Calculated volume per atom, density and band gap for crystals of space group Immm

We calculated the volume per atom, density and band gap of 10 crystals of space group Immm with PBE+D3(BJ), using CP2K 2026.2. The results are shown in the table below. The mean atomic mass is given for reference. It follows from the formula and is not something the calculations produce.

| crystal | volume per atom (Å³) | mean atomic mass (u) | density (g/cm³) | band gap (eV) |
|---|---|---|---|---|
| Na2LiF3 | 11.14 | 18 | 2.7 | 6.68 |
| Al2Cu | 14.07 | 39 | 4.6 | 0.00 |
| BaCa2F6 | 15.78 | 37 | 3.9 | 6.84 |
| CuAgAu2Sn2 | 19.22 | 134 | 11.6 | 0.00 |
| RbO | 22.56 | 51 | 3.7 | 1.81 |
| Mg2SnSe3 | 23.00 | 67 | 4.9 | 0.45 |
| InCd3 | 23.34 | 113 | 8.0 | 0.00 |
| CsO | 26.60 | 74 | 4.6 | 1.69 |
| Mg2SnTe3 | 28.32 | 92 | 5.4 | 0.00 |
| Sb2Te3 | 31.14 | 125 | 6.7 | 0.00 |

The density spans a range from 2.7 g/cm³ for Na2LiF3 up to 11.6 g/cm³ for CuAgAu2Sn2. These are the lowest and highest values in the table. In this table, a higher mean atomic mass mostly comes with a higher density. We should read this as a tendency, since not every pair of crystals follows it. We can see an exception when we compare RbO with Al2Cu. RbO has the higher mean atomic mass (51 u against 39 u), and yet its density of 3.7 g/cm³ is lower than the 4.6 g/cm³ of Al2Cu. The atoms of RbO each take up 22.56 Å³, compared with 14.07 Å³ for Al2Cu. This is why RbO is the less dense crystal even though its atoms are heavier. Density equals the mean atomic mass divided by the volume per atom, and here the larger volume wins. If we pick out the 3 crystals that contain tin, their mean density comes to 7.3 g/cm³. The others have a mean density of 4.9 g/cm³.